### The electronic permittivity, static permittivity, formation energy and minimum optical phonon frequency of crystals of space group C2/m that contain oxygen as calculated

Below are 6 crystals of space group C2/m that contain oxygen with their electronic permittivity, static permittivity, formation energy and minimum optical phonon frequency. All values are calculated, with PBE in VASP 6.6.1.

```
crystal    electronic relative permittivity  static relative permittivity  formation energy (eV/atom)  min. optical phonon at Γ (cm⁻¹)
Zr3GeO8                                 5.1                          60.9                      -2.912                             61.1
HfSi3O8                                 4.0                          33.6                      -2.723                             51.1
TiSi3O8                                 4.6                          27.9                      -2.665                            125.6
ZnSiO3                                  3.8                          14.5                      -2.055                            104.6
Mg4SiGeO8                               3.2                          10.7                      -2.498                            163.9
Al2O3                                   3.2                           9.0                      -3.011                            189.3
```

In this table the highest formation energy belongs to ZnSiO3, with -2.055 eV/atom, and the lowest formation energy to Al2O3, with -3.011 eV/atom. There is no clear tendency linking the electronic permittivity with the formation energy among these crystals.